### Computed distance to the site's neighbours and change in volume per atom: point defects in crystals that contain oxygen

The distance to the site's neighbours and change in volume per atom of 11 point defects in crystals that contain oxygen in this table come from PBEsol calculations in Quantum ESPRESSO.

```
crystal   crystal structure                                           defect  mean distance to neighbours (Å)  change in volume (%)
Zr3HfO8               I-42m                       Ti-doped, cell of 24 atoms                           1.8774                -0.642
LiNbO3                  R-3                       Zn-doped, cell of 40 atoms                           2.1405                -0.312
Ba3Ti2O7               Fmm2                        H-doped, cell of 24 atoms                           2.1676                 0.002
Al2CuO4              spinel                       Co-doped, cell of 28 atoms                           1.9063                 0.087
Ca3PbO                Pm-3m                       Mn-doped, cell of 40 atoms                           3.3970                 0.439
Ca3SiO                 Imma                                          12.5% N                           2.3102                 0.553
Mg4Zn3O7                R3m                                          14.3% N                           2.1466                 0.630
ZnCdO2                 P3m1  25% N, −2.4% biaxial strain in the (0001) plane                           2.1037                 0.691
CdO             zinc blende                                          12.5% Y                           2.1479                 1.499
RuWO5                  Amm2                                            10% F                           2.1334                 1.502
GeO2                 rutile                                           25% In                           2.0821                10.061
```

Between the distance to the site's neighbours and the change in volume per atom of these crystals no clear connection appears. The largest change in volume per atom belongs to GeO2 with 25% In (10.061 %), the smallest to Ti-doped Zr3HfO8 (-0.642 %). With almost equal distance to the site's neighbours (2.1037 Å and 2.0821 Å), ZnCdO2 with 25% N and GeO2 with 25% In still differ in change in volume per atom, at 0.691 % and 10.061 %.